Listed below are the maximum shift of a host atom, defect formation energy and density of states near the Fermi level of 11 point defects in crystals that contain ruthenium, as calculated with r2SCAN in the unnamed code.

```
crystal	crystal structure	defect	max. shift of a host atom (Å)	defect formation energy (eV)	DOS within 0.4 eV of the Fermi level (states/eV per atom)
V15Ru	Pm-3m	V vacancy (site 3 of 4), cell of 31 atoms	0.1	2.821	1.3
Nb7Ru	I4/mmm	Ru vacancy, cell of 31 atoms	0.0	3.115	0.9
Ta4Ru3W	I4/mmm	W vacancy, cell of 31 atoms	0.1	1.717	0.7
ThRu3B2	P6/mmm	Th vacancy, cell of 35 atoms	0.6	3.106	0.6
Al6Co3NiRu2	Pmmm	Al vacancy (next to 6 Al, 4 Co and 4 Ru), cell of 23 atoms	0.1	4.410	0.6
BaSrRu2O6	Amm2	O interstitial, cell of 31 atoms	0.7	1.270	0.5
Sc3AuRu2	P4/mmm	Au-on-Ru antisite, cell of 24 atoms	0.1	-0.250	0.4
Al6CoNi3Ru2	Cmmm	Al-on-Ni antisite (8-fold site), cell of 36 atoms	0.1	1.437	0.4
ZrRu	CsCl type	Ru vacancy, cell of 31 atoms	0.1	0.659	0.4
Al3NiRu	I4mm	Ru vacancy, cell of 24 atoms	0.2	2.355	0.3
Al2RuB6	R-3m	Al vacancy, cell of 35 atoms	0.2	-2.117	0.2
```

The density of states near the Fermi level is highest for the V vacancy in V15Ru (1.3 states/eV per atom) and lowest for the Al vacancy in Al2RuB6 (0.2 states/eV per atom). Crystals with a higher defect formation energy tend to have a higher density of states near the Fermi level as well. An exception to this tendency is provided by the Al vacancy in Al6Co3NiRu2 and the V vacancy in V15Ru: the Al vacancy in Al6Co3NiRu2 has the higher defect formation energy of the two (4.410 eV against 2.821 eV), yet its density of states near the Fermi level (0.6 states/eV per atom) is lower than that of the V vacancy in V15Ru (1.3 states/eV per atom). Averaged over the 4 crystals that contain aluminium, the density of states near the Fermi level is 0.4 states/eV per atom. For the other crystals, the average is 0.7 states/eV per atom. Only neutral defects are considered, with energies referred to the pure elements as the source and sink of atoms.